### Table: volume per atom and band gap for crystals with the rock-salt structure

We ran PBE+SOC calculations in SIESTA 5.4.2 on 18 crystals with the rock-salt structure and collected their volume per atom and band gap in the table below. We list the mean atomic mass for reference only, since it comes from the formula and not from the calculations.

```
crystal  volume per atom (Å³)  band gap (eV)  mean atomic mass (u)
NaH                    14.171          3.764                    12
MgO                     9.808          4.212                    20
NaF                    13.104          5.997                    21
LiCl                   17.331          6.208                    21
NaCl                   23.262          5.012                    29
ScN                    11.522          0.000                    29
CaS                    23.374          2.360                    36
ScS                    17.812          0.000                    39
NaBr                   27.430          4.047                    51
SrO                    17.612          3.280                    52
CaSe                   26.560          2.146                    60
ScSe                   20.807          0.000                    62
AgCl                   22.438          1.123                    72
KI                     45.897          3.661                    83
ScSb                   25.721          0.000                    83
CaTe                   32.889          1.496                    84
CdTe                   28.270          0.000                   120
HgTe                   27.656          0.000                   164
```

The volume per atom and the mean atomic mass mostly rise together here, with a few crystals out of step. Take NaCl (volume per atom 23.262 Å³, mean atomic mass 29 u) and SrO (volume per atom 17.612 Å³, mean atomic mass 52 u). The first has the larger volume per atom, but its mean atomic mass is lower, which goes against the trend. Averaged over the 3 crystals that contain tellurium, the volume per atom is 29.605 Å³, compared with 21.123 Å³ for the remaining ones.